### Computed band gap, effective hole mass and effective electron mass in crystals of space group R3m

For 13 crystals of space group R3m I calculated the band gap, effective hole mass and effective electron mass with LAK, using VASP 6.6.1, and the following table sets out the results. Before these calculations, the structures had been relaxed with another method, namely PBEsol. The mean atomic mass in the table is not a result of the calculations. It follows directly from the formula.

```
crystal,band gap (eV),hole mass (mₑ),electron mass (mₑ),mean atomic mass (u)
Ga3In4AsP6,1.067,0.306,0.1,66.37
GaIn3P4,1.384,0.246,0.1,67.26
MgZn3Cd3Se7,1.799,0.404,0.2,79.32
MgZn4Se5,2.508,0.402,0.2,68.07
Cd5SeS4,1.549,0.464,0.2,76.93
Ga5SbAs2P2,0.300,0.200,0.2,68.22
Y2AlInN4,1.645,0.696,0.4,46.96
MgScGaO4,4.147,1.458,0.4,29.00
BaCaBr2F2,5.254,1.868,0.5,62.54
Ti5Pt5Si2Ge3,1.180,0.637,0.6,99.25
Zn4SnSe2S3,0.311,0.462,0.9,63.44
Zn4PbSe5,1.006,0.495,1.0,86.36
ZrTiGe2O6,2.701,1.420,1.6,38.03
```

With 0.464 mₑ and 0.462 mₑ, Cd5SeS4 and Zn4SnSe2S3 are almost equal in effective hole mass. Their effective electron mass, however, is 0.2 mₑ and 0.9 mₑ. Broadly, I see effective hole mass and effective electron mass rising and falling together here, in the sense that a larger effective hole mass tends to come with a larger effective electron mass.

I would point to MgScGaO4 and Zn4PbSe5 as a case that goes against this. Although MgScGaO4 has the larger effective hole mass (1.458 mₑ, compared with 0.495 mₑ), its effective electron mass (0.4 mₑ) is smaller than that of Zn4PbSe5 (1.0 mₑ). Splitting the table into the 3 crystals that contain phosphorus and the rest, I find mean values of effective electron mass of 0.1 mₑ and 0.6 mₑ.